This table covers 10 crystals of space group P3m1. It shows the lattice parameter a and elastic constant C11 of each. The values were computed with SevenNet-l3i5+D3(BJ), using SevenNet.

```
crystal,a (Å),C11 (GPa)
GaAlN2,3.149,343.81
Al4BiAs3,4.077,90.15
MgCd3Te2Se2,4.454,57.71
LaLuO3,3.734,201.65
HfSn3Se6S2,3.763,98.08
TiSnSe4,3.683,92.80
ZrHfSn2Se2S6,3.677,110.71
ZnPb2I6,4.316,26.33
GaInSb2,4.477,59.11
AlIn3As4,4.242,89.88
```

Of all crystals here, GaAlN2 has the highest elastic constant C11. Its value is 343.81 GPa. The lowest elastic constant C11 is that of ZnPb2I6, at 26.33 GPa. The elastic constant C11 mostly falls as the lattice parameter a grows. A few crystals may break this pattern. Compare GaInSb2 with ZnPb2I6. The lattice parameter a is larger for GaInSb2, at 4.477 Å against 4.316 Å. The elastic constant C11 of GaInSb2, 59.11 GPa, is nevertheless higher than that of ZnPb2I6, 26.33 GPa.